We calculated the elastic constant C12 and mean nearest-neighbour distance of 7 crystals of three elements with MACE-MPA-0, using MACE. The results are shown in the table below.

```
crystal           C12 (GPa)  mean nearest-neighbour distance (Å)
ThCdIr (P-62m)           97                                 2.90
Hf2ZnSi (P4/mmm)        171                                 2.84
Sc5AlN6 (P-3m1)         113                                 2.21
Al2CuB6 (R-3m)          163                                 1.93
ZrCrN2 (P-3m1)           61                                 2.17
CaZn2O3 (I-4m2)          66                                 2.07
KVO2 (P4/mmm)            76                                 2.27
```

The mean nearest-neighbour distance and the elastic constant C12 show no clear connection in these results. The crystal with the largest mean nearest-neighbour distance is ThCdIr (2.90 Å), and the one with the smallest mean nearest-neighbour distance is Al2CuB6 (1.93 Å).